## Computed electron affinity, minimum direct gap and ionisation energy for a set of films with (110) faces that contain oxygen

The following data cover 7 films with (110) faces that contain oxygen. For each crystal they give the electron affinity, minimum direct gap and ionisation energy, calculated with PW91 in GPAW. The atomic positions and cell shapes had been optimised with PBE in advance.

```
crystal      crystal structure    film  electron affinity (eV)  minimum direct gap (eV)  ionisation energy (eV)
ZnO(110)           zinc blende  11.5 Å                   4.971                      1.1                     6.1
Zn3SO2(110)             Cmc2_1  15.5 Å                   4.910                      1.6                     6.5
SiGeO4(110)             C222_1   5.1 Å                   4.271                      4.3                     8.5
SiO2(110)               rutile  12.0 Å                   4.098                      4.0                     8.0
ScPO4(110)            I4_1/amd   4.7 Å                   3.865                      4.1                     7.9
Li2O(110)         antifluorite   8.2 Å                   1.515                      3.4                     4.9
LiBO2(110)               I-42d   8.9 Å                   1.114                      5.7                     6.6
```

At 5.7 eV, the minimum direct gap of LiBO2(110) is the largest in the set. At 1.1 eV, that of ZnO(110) is the smallest. In most cases, a larger electron affinity goes with a smaller minimum direct gap. One exception concerns SiGeO4(110) and Li2O(110). Of the two, SiGeO4(110) has the larger electron affinity, at 4.271 eV compared with 1.515 eV. Its minimum direct gap of 4.3 eV is nevertheless larger than the 3.4 eV found for Li2O(110).